**Densities of crystals of four elements**

We ran GFN1-xTB calculations in tblite on 11 crystals of four elements, and what you see in the table are the resulting densities. You get the mean atomic mass straight from the formula, so it isn't a calculated result.

| crystal | structure | density (g/cm³) | mean atomic mass (u) |
|---|---|---|---|
| Al2InAuP4 | Pmm2 | 4.501 | 61.21 |
| AlGa4SbAs4 | Imm2 | 4.927 | 72.73 |
| WMo3TeS7 | P3m1 | 6.446 | 68.64 |
| AlGa2InP4 | P222_1 | 3.673 | 50.64 |
| Al5InAs5P | Cm | 4.083 | 54.61 |
| W3MoSeS7 | P3m1 | 7.607 | 79.24 |
| Al6As4PN | Pm | 3.565 | 42.21 |
| Al5AsP3N | R3m | 2.664 | 31.68 |
| Al5InAs3P3 | Cm | 3.540 | 47.28 |
| NbWMo2S8 | Cm | 5.941 | 60.43 |
| In3BAs2P2 | Cm | 5.160 | 70.88 |

Now compare density with mean atomic mass: crystals with a higher density mostly have a higher mean atomic mass too. Against the trend, WMo3TeS7 has a higher density than AlGa4SbAs4, 6.446 g/cm³ against 4.927 g/cm³, and a mean atomic mass that is lower, 68.64 u against 72.73 u. The density of AlGa4SbAs4 is lower than that of WMo3TeS7, even with heavier atoms. That comes down entirely to space: the volume per atom is 24.511 Å³ for AlGa4SbAs4 and 17.684 Å³ for WMo3TeS7. Take the 3 crystals that contain sulfur. Their mean density is 6.665 g/cm³. For the remaining crystals it's 4.014 g/cm³. The density spans from 2.664 g/cm³ for Al5AsP3N up to 7.607 g/cm³ for W3MoSeS7.